**Fermi velocity and density of states near the Fermi level of crystals that contain lithium**

The values in the following table, the Fermi velocity and density of states near the Fermi level of 13 crystals that contain lithium, were obtained from LDA calculations in GPAW 26.7.0. The calculations use crystal structures that had already been relaxed with another method, PBEsol. Only the mean atomic mass is not a calculated result. It is obtained from the formula.

```
crystal   structure  mean atomic mass (u)  mean Fermi velocity (×10⁵ m/s)  DOS within 0.2 eV of the Fermi level (states/eV per atom)
LiLu2Pt     Heusler                 138.0                            3.16                                                      0.706
LiSnPb2     Heusler                 135.0                            7.94                                                      0.564
LiZr2Hf        Pmm2                  92.0                            2.49                                                      1.221
LiIn2Ag       F-43m                  86.1                           11.01                                                      0.273
LiAg2Sn     Heusler                  85.3                           11.94                                                      0.232
Li2CuBi     Heusler                  71.6                            7.35                                                      0.331
LiMgIn2       F-43m                  65.2                            9.21                                                      0.495
LiMg2Pt     Heusler                  62.7                            8.12                                                      0.366
LiGa3    Cu3Au type                  54.0                           12.72                                                      0.338
LiZr         P4/nmm                  49.1                            2.55                                                      0.889
Li2CuSn       F-43m                  49.0                           10.04                                                      0.255
Li2GaPd       F-43m                  47.5                            8.56                                                      0.359
LiAl3    Cu3Au type                  22.0                           11.79                                                      0.318
```

The highest Fermi velocity belongs to LiGa3 (12.72 ×10⁵ m/s) and the lowest to LiZr2Hf (2.49 ×10⁵ m/s). Crystals with a higher density of states near the Fermi level tend to have a lower Fermi velocity. LiMgIn2 and Li2CuBi provide a counterexample. The density of states near the Fermi level of LiMgIn2 is higher (0.495 states/eV per atom against 0.331 states/eV per atom), but the Fermi velocity of LiMgIn2 is higher (9.21 ×10⁵ m/s against 7.35 ×10⁵ m/s).